**The band gap and mean nearest-neighbour distance of crystals of space group R3**

The table below lists the band gap and mean nearest-neighbour distance of 10 crystals of space group R3, all calculated with rSCAN in VASP 6.6.1.

| crystal | band gap (eV) | mean nearest-neighbour distance (Å) |
|---|---|---|
| Sc2AlGaO6 | 5.4 | 1.935 |
| ScAlGaInO6 | 3.9 | 1.946 |
| AlGaIn2O6 | 2.9 | 1.954 |
| LiTa2AgO6 | 2.7 | 1.998 |
| Co7NiSi8 | 0.0 | 2.298 |
| Ag6AsPS6 | 1.4 | 2.307 |
| Ag6SbPS6 | 1.3 | 2.355 |
| Ag6BiPS6 | 1.3 | 2.366 |
| Ru4Si3Ge | 0.2 | 2.396 |
| Ru4Si3Pb | 0.0 | 2.441 |

- For Sc2AlGaO6 and AlGaIn2O6 the mean nearest-neighbour distance is nearly the same, 1.935 Å and 1.954 Å, whereas the band gap differs clearly: 5.4 eV for Sc2AlGaO6 and 2.9 eV for AlGaIn2O6.
- As a rule, though not a strict one, the band gap decreases as the mean nearest-neighbour distance increases.
- One exception is given by Ag6BiPS6 and Co7NiSi8: the mean nearest-neighbour distance is larger for Ag6BiPS6 (2.366 Å) than for Co7NiSi8 (2.298 Å), while the band gap is larger for Ag6BiPS6 (1.3 eV) than for Co7NiSi8 (0.0 eV).
- The 3 crystals that contain gallium have a mean band gap of 4.1 eV, compared with 1.0 eV for the rest.